The following table holds 9 crystals of space group Pm that contain nitrogen. For each of them the Poisson's ratio, Debye temperature and maximum zone-centre phonon frequency without LO shift were calculated with PBE, and the program used was the unnamed code.

| crystal | Poisson's ratio | elastic Debye temperature (K) | max. phonon at Γ, no LO shift (cm⁻¹) |
|---|---|---|---|
| HfSi4GeN8 | 0.357 | 527.5 | 1043 |
| Hf5GeN8 | 0.334 | 313.6 | 852 |
| GeSn5N8 | 0.314 | 327.9 | 779 |
| Si4GeSnN8 | 0.311 | 654.5 | 1039 |
| Si4GePbN8 | 0.298 | 553.5 | 971 |
| Si5GeN8 | 0.286 | 839.7 | 1017 |
| Si3Ge2SnN8 | 0.286 | 608.1 | 1011 |
| V3Bi3N8 | 0.282 | 244.3 | 912 |
| AlGa2As2N | 0.260 | 381.6 | 527 |

Of all the crystals in the table, HfSi4GeN8 has the highest maximum zone-centre phonon frequency without LO shift, 1043 cm⁻¹, and AlGa2As2N the lowest, 527 cm⁻¹. If we compare two crystals, the one with the higher maximum zone-centre phonon frequency without LO shift will in most cases also have the higher Debye temperature.

V3Bi3N8 and AlGa2As2N go against this. Although V3Bi3N8 has the higher maximum zone-centre phonon frequency without LO shift of the two (912 cm⁻¹ and 527 cm⁻¹), its Debye temperature of 244.3 K is lower than the 381.6 K of AlGa2As2N. The 5 crystals that contain silicon have a mean maximum zone-centre phonon frequency without LO shift of 1016 cm⁻¹, the others one of 768 cm⁻¹.